## Crystals of three elements: elastic constants C11

The values in the table come from PET-OMat-S calculations in UPET 0.3.1 and give the elastic constants C11 of 7 crystals of three elements. The column for mean atomic mass comes from the formula alone and not from the calculations.

```
crystal   structure  C11 (GPa)  mean atomic mass (u)
MoSnO4       I4_1md      386.7                  46.4
NiAs2O6       P-31m      341.9                  33.8
Fe4Ni3Pt     I4/mmm      325.8                  74.3
Hf3Ga2W3        R32      216.5                 153.3
In3NiCu        P3m1      107.2                  93.3
ScAuTe2       P-3m1       77.3                 124.3
GaIn4Sb5        R3m       65.9                 113.8
```

The mean atomic mass and the elastic constant C11 largely run against each other: a higher mean atomic mass usually comes with a lower elastic constant C11. The tendency does not hold for Hf3Ga2W3 and GaIn4Sb5. With 153.3 u against 113.8 u, Hf3Ga2W3 has the higher mean atomic mass, yet its elastic constant C11 is higher: 216.5 GPa against 65.9 GPa. MoSnO4 has the highest elastic constant C11 in the table, 386.7 GPa, and GaIn4Sb5 has the lowest, 65.9 GPa.